Calculated minimum direct gaps of crystals that contain lead

Using PySCF 2.15.1 at the PBE level, I obtained the minimum direct gaps for 15 crystals that contain lead, as tabulated below. I list the mean atomic mass for reference. It follows from the chemical formula rather than from the calculations.

| crystal | structure | mean atomic mass (u) | minimum direct gap (eV) |
|---|---|---|---|
| PbF2 | fluorite | 81.7 | 4.482 |
| ZrTiPb2O6 | P4mm | 64.9 | 2.840 |
| HfTiPb2O6 | Amm2 | 73.7 | 2.732 |
| PbZrO3 | P4mm | 69.3 | 2.627 |
| HfPbO3 | P4mm | 86.7 | 2.593 |
| TiSnPb2O6 | R3m | 67.7 | 2.502 |
| CsPbCl3 | cubic perovskite | 89.3 | 2.082 |
| TiSnPb2O6 | P4mm | 67.7 | 1.971 |
| HfPbS3 | Pnma | 96.4 | 1.556 |
| Pb4TeSe2S | Pm | 143.3 | 1.031 |
| PbTe | rock salt | 167.4 | 0.791 |
| Pb2TeSe | R-3m | 155.2 | 0.625 |
| Pb8Te3Se3S2 | Pmm2 | 146.3 | 0.609 |
| Pb5SeS4 | C2/m | 124.3 | 0.476 |
| Pb2SeS | P4/mmm | 131.4 | 0.342 |

Crystals with a higher mean atomic mass tend to have a smaller minimum direct gap. Compare PbTe and Pb2SeS. The mean atomic mass of PbTe is higher (167.4 u against 131.4 u), but its minimum direct gap is larger (0.791 eV against 0.342 eV), contrary to the tendency. The tendency fails as well for PbF2 against TiSnPb2O6 (R3m): the mean atomic mass is higher for PbF2 (81.7 u vs. 67.7 u), but the minimum direct gap of PbF2 is larger (4.482 eV vs. 2.502 eV).